Band gap, ionisation energy and electron affinity for a set of single layers

The table lists the band gap, ionisation energy and electron affinity of 8 single layers, calculated with RPBE in SIESTA. The crystal structures had been relaxed beforehand with a different method, PBEsol.

| crystal | band gap (eV) | ionisation energy (eV) | electron affinity (eV) |
|---|---|---|---|
| Ga2Sb4Te9 | 0.25 | 4.45 | 4.20 |
| In2Sb4Te9 | 0.16 | 4.66 | 4.51 |
| Sc2Sb4Te9 | 0.80 | 4.75 | 3.95 |
| Bi2Sb4Te9 | 0.85 | 4.83 | 3.98 |
| Y2Sb4Te9 | 1.09 | 4.96 | 3.87 |
| InS | 2.23 | 6.29 | 4.06 |
| In2Cd2O5 | 1.09 | 7.59 | 6.51 |
| Zn2In2O5 | 1.70 | 7.96 | 6.26 |

- Across the table, the band gap spans from 0.16 eV for In2Sb4Te9 up to 2.23 eV for InS.
- The band gap mostly increases with the ionisation energy, so a higher ionisation energy usually means a larger band gap.
- The tendency does not hold for In2Sb4Te9 and Ga2Sb4Te9. Although In2Sb4Te9 has a higher ionisation energy, 4.66 eV compared with 4.45 eV, its band gap of 0.16 eV is smaller than the 0.25 eV of Ga2Sb4Te9.